Here we look at 7 crystals that contain oxygen. Their net spin moment per atom and mean nearest-neighbour distance were calculated with PBEsol, using VASP, and are collected in the table.

| crystal | net moment per atom (μB) | mean nearest-neighbour distance (Å) |
|---|---|---|
| MgCrO2 (R-3m) | 0.545 | 2.08 |
| MgTi2O4 (spinel) | 0.046 | 1.97 |
| LaAl2FeO6 (I-42m) | 0.500 | 1.96 |
| MgNi2O4 (spinel) | 0.286 | 1.94 |
| ScAlFe2O6 (R3) | 0.000 | 1.92 |
| CrCo2CuO4 (C2/m) | 0.525 | 1.88 |
| Co2As2O7 (C2/m) | 0.545 | 1.79 |

MgTi2O4 and LaAl2FeO6 have nearly the same mean nearest-neighbour distance (1.97 Å and 1.96 Å), but clearly different net spin moments per atom (0.046 μB and 0.500 μB). In this table, the mean nearest-neighbour distance and the net spin moment per atom show no clear relation.